# Ionisation energy, surface energy and minimum direct gap of films that contain calcium

Below are the ionisation energy, surface energy and minimum direct gap of 19 films that contain calcium. All values come from PBEsol calculations run in GPAW.

| crystal | crystal structure | film | ionisation energy (eV) | surface energy (J/m²) | minimum direct gap (eV) |
|---|---|---|---|---|---|
| SrCaPBr(110) | P4/mmm | 12.3 Å | 3.3 | 0.3 | 0.5 |
| CaZnCdSb2(11-20) | P3m1 | 9.1 Å | 4.1 | 0.5 | 0.7 |
| Ca3BN3(110) | P4/mmm | 7.5 Å | 2.9 | 0.7 | 0.9 |
| Ca4P2O(100) | I4/mmm | 8.9 Å | 2.9 | 0.9 | 0.9 |
| CaBe2As2(11-20) | P-3m1 | 5.8 Å | 4.2 | 0.8 | 1.1 |
| CaGaAgSb2(11-20) | P3m1 | 4.5 Å | 4.6 | 0.4 | 1.2 |
| CaZn2Sb2(11-20) | P-3m1 | 4.4 Å | 4.6 | 0.5 | 1.6 |
| CaMgO2(10-10) | R-3m | 4.6 Å | 3.6 | 1.7 | 1.9 |
| CaTiO3(001) | Pnma | 8.0 Å | 6.1 | 1.1 | 2.3 |
| Ca2TeSe(11-20) | R3m | 9.5 Å | 5.3 | 0.4 | 2.5 |
| Ca3H2I4(100) | I4/mmm | 4.5 Å | 6.2 | 0.2 | 2.5 |
| Ba2CaB2O6(100) | C2/m | 12.6 Å | 4.0 | 0.9 | 3.1 |
| CaMgO4(001) | P2_1/c | 10.3 Å | 4.6 | 0.7 | 3.2 |
| CaSeO4(001) | I4_1/a | 8.7 Å | 7.6 | 0.4 | 3.6 |
| CaSc2ZrO6(010) | P2_1/c | 7.7 Å | 6.2 | 0.9 | 3.8 |
| CaHfO2F2(11-20) | R3m | 3.7 Å | 5.9 | 0.7 | 4.4 |
| CaZnF4(001) | I4_1/a | 5.5 Å | 8.2 | 0.5 | 5.1 |
| SrCa2F6(100) | I4/mmm | 7.8 Å | 6.7 | 0.6 | 5.7 |
| CaF2(111) | fluorite | 15.6 Å | 8.1 | 0.4 | 7.1 |

The 4 crystals that contain fluorine have a mean ionisation energy of 7.2 eV, the others one of 4.7 eV. The minimum direct gap and the ionisation energy tend to rise together: a larger minimum direct gap usually goes with a higher ionisation energy. Ba2CaB2O6(100) and CaGaAgSb2(11-20) go against this tendency. The minimum direct gap of Ba2CaB2O6(100) is larger (3.1 eV against 1.2 eV), yet its ionisation energy is lower: 4.0 eV against 4.6 eV.